# Crystals of the Cu3Au type: calculated Young's modulus, lattice parameter a and density

We compute the Young's modulus, lattice parameter a and density of 16 crystals of the Cu3Au type with PBEsol, using Quantum ESPRESSO, and collect the results in the table below.

| crystal | Young's modulus (GPa) | a (Å) | density (g/cm³) |
|---|---|---|---|
| PtIr3 | 487.47 | 3.850 | 22.451 |
| RhIr3 | 560.94 | 3.817 | 20.285 |
| Pt3Pb | 146.99 | 4.062 | 19.633 |
| CdAu3 | 67.50 | 4.121 | 16.689 |
| NiHg3 | 39.80 | 4.165 | 15.183 |
| HfRh3 | 323.66 | 3.892 | 13.718 |
| Pd3Pb | 150.77 | 4.036 | 13.298 |
| Ni3Pb | 192.62 | 3.745 | 12.121 |
| Pd3Sn | 180.82 | 3.976 | 11.570 |
| InAg3 | 74.72 | 4.139 | 10.266 |
| YPd3 | 162.57 | 4.060 | 10.131 |
| TiNi3 | 278.92 | 3.559 | 8.249 |
| Ni3Si | 307.98 | 3.461 | 8.180 |
| LaSn3 | 83.87 | 4.731 | 7.765 |
| YSn3 | 58.34 | 4.639 | 7.402 |
| Al3Ag | 63.44 | 4.032 | 4.784 |

A higher Young's modulus mostly goes with a smaller lattice parameter a in this set. PtIr3 and TiNi3 illustrate a departure: the Young's modulus is 487.47 GPa for PtIr3 and 278.92 GPa for TiNi3, but the lattice parameter a of PtIr3 (3.850 Å) is larger than that of TiNi3 (3.559 Å). Along the series Ni3Pb 192.62 GPa, Pd3Pb 150.77 GPa, Pt3Pb 146.99 GPa, only one element changes, moving down a group, and the Young's modulus falls at each step. The highest Young's modulus belongs to RhIr3 (560.94 GPa) and the lowest Young's modulus to NiHg3 (39.80 GPa).